This entry collects density and shear modulus for 9 crystals of space group C2/m. None of the values is measured: I calculated all of them in VASP with rev-vdW-DF2.

```
crystal    density (g/cm³)  shear modulus (GPa)
Bi2Te2O                8.3                   16
AgAuS2                 7.5                   13
Sb2TeSe2               6.1                   22
Sb2Te5                 5.9                    9
Sb2Te2Se3              5.6                   10
Sb2TeSe4               5.1                   11
Sn2H2Se                5.1                   10
Sb2Se5                 4.9                   11
GaInS2                 4.3                   18
```

Sorting the crystals by shear modulus brings no clear order into their density. Of the crystals listed, Sb2TeSe2 has the highest shear modulus, 22 GPa, and Sb2Te5 the lowest, 9 GPa.